**Calculated ionisation energy, electron affinity and band gap of films that contain oxygen**

For 10 films that contain oxygen, the table lists the ionisation energy, electron affinity and band gap as computed with WC. I ran all calculations in SIESTA 5.4.2. The geometries come from an earlier relaxation with PBE, not from the method used for the properties.

```
crystal          crystal structure    film  ionisation energy (eV)  electron affinity (eV)  band gap (eV)
SiGeO4(010)                     Pc  14.3 Å                     7.9                    4.99            2.9
ZrHfO4(010)                   Cmmm  13.8 Å                     7.3                    3.91            3.4
ZnSnO3(0001)                   R-3  19.1 Å                     6.8                    5.23            1.5
TiO2(001)                     Pnma  18.1 Å                     6.3                    3.87            2.4
ZnAlInO4(11-20)                R3m   4.9 Å                     5.7                    4.42            1.2
VMnO4(100)                  Pmn2_1   8.6 Å                     5.6                    5.32            0.2
LaClO(100)                  P4/nmm   6.2 Å                     5.3                    1.45            3.9
Ba2ZnMoO6(110)               Fm-3m  11.6 Å                     5.3                    3.43            1.9
GaInO3(0001)                   R-3   4.8 Å                     5.3                    4.05            1.3
LaYO3(11-20)                  P3m1   3.8 Å                     4.3                    0.89            3.4
```

Crystals with a larger band gap tend to have a smaller electron affinity. An exception: SiGeO4(010) has a larger band gap than Ba2ZnMoO6(110) (2.9 eV against 1.9 eV), yet its electron affinity of 4.99 eV is larger than the 3.43 eV of Ba2ZnMoO6(110). At the upper end of the electron affinity values lies VMnO4(100) with 5.32 eV. At the lower end lies LaYO3(11-20) with 0.89 eV.